### Films with (100) faces: mean nearest-neighbour distance, work function and surface energy

Each row gives one of 6 films with (100) faces. The columns hold the mean nearest-neighbour distance, work function and surface energy, as calculated with PBE in the unnamed plane-wave code.

```
crystal         crystal structure    film  mean nearest-neighbour distance (Å)  work function (eV)  surface energy (J/m²)
Al4Cu3(100)                  C2/m   8.8 Å                                2.588                4.32                   1.02
AuPdSn8(100)                 C222  13.2 Å                                2.775                4.16                   0.58
TaNi3(100)                   Pmmn   4.3 Å                                2.452                4.89                   2.20
LaGa2Ni(100)                 Cmmm   6.4 Å                                2.602                3.63                   1.13
Co2NiSi6(100)                Immm   5.7 Å                                2.307                4.87                   1.63
LuMnCoSi2(100)              I-4m2   7.7 Å                                2.407                4.21                   2.03
```

A larger mean nearest-neighbour distance usually goes with a smaller work function here. This is a tendency, not a strict rule. Al4Cu3(100) and LuMnCoSi2(100) do not fit the tendency. The mean nearest-neighbour distance is 2.588 Å for Al4Cu3(100) and 2.407 Å for LuMnCoSi2(100). The work function is 4.32 eV for Al4Cu3(100) and 4.21 eV for LuMnCoSi2(100), so the work function of Al4Cu3(100) is larger. TaNi3(100) has the largest work function in the table, at 4.89 eV. LaGa2Ni(100) has the smallest, at 3.63 eV.